Calculations with r2SCAN, performed in VASP, yield the minimum direct gap and ionisation energy of the 9 sheets that contain selenium listed below. Before these calculations, the structures were relaxed with r2SCAN+D3(BJ).

| crystal | form | minimum direct gap (eV) | ionisation energy (eV) |
|---|---|---|---|
| SnSeS | single layer | 1.5 | 6.48 |
| Bi2TeSe2 | single layer | 1.7 | 6.16 |
| GeSn2Se6 | 2 layers | 0.6 | 6.12 |
| ZrHf4Se10 | single layer | 1.6 | 5.91 |
| GeAsSe | 2 layers | 2.1 | 5.89 |
| WMoSe2S2 | 2 layers | 1.6 | 5.36 |
| MoSe2 | 2 layers | 1.5 | 5.32 |
| WMoSe4 | 3 layers | 1.5 | 5.15 |
| PtSe2 | 3 layers | 0.9 | 5.11 |

For the crystals in the table, the ionisation energy does not follow the minimum direct gap in any evident way. Of all crystals listed, GeAsSe has the largest minimum direct gap (2.1 eV) and GeSn2Se6 the smallest (0.6 eV).